### Calculated mean nearest-neighbour distance and density of crystals that contain germanium

Below you will find 15 crystals that contain germanium, together with their mean nearest-neighbour distance and density. These numbers were calculated using GPAW and PBE.

| crystal | structure | mean nearest-neighbour distance (Å) | density (g/cm³) |
|---|---|---|---|
| Ge4Sn3Se7 | C2/m | 2.84 | 5.7 |
| ZnGeP2 | I-42d | 2.37 | 4.0 |
| Ta2SiGe4Pb | P-42m | 2.52 | 6.9 |
| SnGeSiC | Cm | 2.11 | 5.1 |
| TiNi3Si3Ge | Pm | 2.38 | 5.8 |
| CsGeI2Br | Pmmm | 3.15 | 4.4 |
| Si7GeC8 | Pm | 1.90 | 3.5 |
| SiGeO4 | Pmn2_1 | 1.83 | 5.1 |
| SiGe | P1 | 2.41 | 4.2 |
| GeSnTe2 | P4/mmm | 3.10 | 6.2 |
| Co2Ge | P6_3/mmc | 2.38 | 9.1 |
| ZrHfNbGeO8 | P222 | 1.94 | 7.2 |
| Ni4Si3Ge | Pm | 2.30 | 6.4 |
| Hf5Ge3 | P6_3/mcm | 2.75 | 11.9 |
| Ge2Bi2Te4S | Cm | 2.79 | 6.4 |

Knowing the density of a crystal in this table tells us little about its mean nearest-neighbour distance. Of the crystals in the table, CsGeI2Br has the largest mean nearest-neighbour distance, at 3.15 Å, and SiGeO4 has the smallest, at 1.83 Å.